## Computed density, formation energy, lattice parameter c and lattice parameter b of crystals of space group Immm that contain sulfur

Calculated with PBEsol in SIESTA, the density, formation energy, lattice parameter c and lattice parameter b of 8 crystals of space group Immm that contain sulfur are collected in the table below.

| crystal | density (g/cm³) | formation energy (eV/atom) | c (Å) | b (Å) |
|---|---|---|---|---|
| K2PtS2 | 4.79 | -1.0950 | 9.3456 | 6.94 |
| Na2PtS2 | 5.17 | -0.9625 | 8.4621 | 6.59 |
| Ge3Se2S | 5.30 | -0.3290 | 11.7539 | 5.55 |
| Sn3Se2S | 5.80 | -0.5312 | 12.5638 | 5.94 |
| Zn3Se2S | 6.17 | -0.5391 | 11.0240 | 5.18 |
| Cs2PtS2 | 6.34 | -1.1435 | 10.1957 | 7.31 |
| Cd3Se2S | 6.85 | -0.5391 | 11.7738 | 5.55 |
| Pb3Se2S | 8.03 | -0.6310 | 12.8667 | 6.07 |

As a rule, a higher formation energy goes with a smaller lattice parameter b in this table, though not in every case. Against the tendency, Ge3Se2S has a higher formation energy than Zn3Se2S (-0.3290 eV/atom against -0.5391 eV/atom) and still a lattice parameter b that is larger, 5.55 Å against 5.18 Å. Formation energy falls at each step along Ge3Se2S -0.3290 eV/atom, Sn3Se2S -0.5312 eV/atom, Pb3Se2S -0.6310 eV/atom, where one element moves down its group. Averaged over the 5 crystals that contain selenium, the formation energy is -0.5139 eV/atom. For the rest it is -1.0670 eV/atom.